Net spin moments per atom calculated for crystals that contain sulfur

Using GPAW 26.7.0, the net spin moments per atom were calculated at the LDA level for 16 crystals that contain sulfur, and the values are summarised in the following table. The geometries were taken from earlier relaxations performed with rev-vdW-DF2. It should be borne in mind that the mean atomic mass is determined by the formula and not by the calculations.

```json
[
  {"crystal": "MnGeSeS", "structure": "Pm", "net moment per atom (μB)": 1.178, "mean atomic mass (u)": 60},
  {"crystal": "MnTeS", "structure": "P2/m", "net moment per atom (μB)": 0.869, "mean atomic mass (u)": 72},
  {"crystal": "CrS2", "structure": "Pa-3", "net moment per atom (μB)": 0.682, "mean atomic mass (u)": 39},
  {"crystal": "CrPS4", "structure": "C2/m", "net moment per atom (μB)": 0.500, "mean atomic mass (u)": 35},
  {"crystal": "FeWSeS3", "structure": "P3m1", "net moment per atom (μB)": 0.275, "mean atomic mass (u)": 69},
  {"crystal": "NbFeS4", "structure": "P2/m", "net moment per atom (μB)": 0.141, "mean atomic mass (u)": 46},
  {"crystal": "ReGeSe2S2", "structure": "P3m1", "net moment per atom (μB)": 0.102, "mean atomic mass (u)": 80},
  {"crystal": "VW3Se3S5", "structure": "P3m1", "net moment per atom (μB)": 0.050, "mean atomic mass (u)": 83},
  {"crystal": "NbReMo2S8", "structure": "P3m1", "net moment per atom (μB)": 0.006, "mean atomic mass (u)": 61},
  {"crystal": "TiReMo2S8", "structure": "P-6m2", "net moment per atom (μB)": 0.001, "mean atomic mass (u)": 57},
  {"crystal": "MoSn2S6", "structure": "C2/m", "net moment per atom (μB)": 0.000, "mean atomic mass (u)": 58},
  {"crystal": "Fe3Se2S", "structure": "P4/nmm", "net moment per atom (μB)": 0.000, "mean atomic mass (u)": 60},
  {"crystal": "MnSbS3", "structure": "C2/m", "net moment per atom (μB)": 0.000, "mean atomic mass (u)": 55},
  {"crystal": "TiReS4", "structure": "P-3m1", "net moment per atom (μB)": 0.000, "mean atomic mass (u)": 60},
  {"crystal": "NiPS3", "structure": "C2/m", "net moment per atom (μB)": 0.000, "mean atomic mass (u)": 37},
  {"crystal": "NbMoTe2SeS", "structure": "P3m1", "net moment per atom (μB)": 0.000, "mean atomic mass (u)": 93}
]
```

With mean atomic masses of 60 u and 61 u, MnGeSeS and NbReMo2S8 are nearly matched, but the net spin moment per atom of MnGeSeS is 1.178 μB and that of NbReMo2S8 is 0.006 μB. No clear relationship between the mean atomic mass and the net spin moment per atom is apparent in this table. Averaged over the 3 crystals that contain manganese, the net spin moment per atom is 0.682 μB. For the other crystals the mean is 0.135 μB.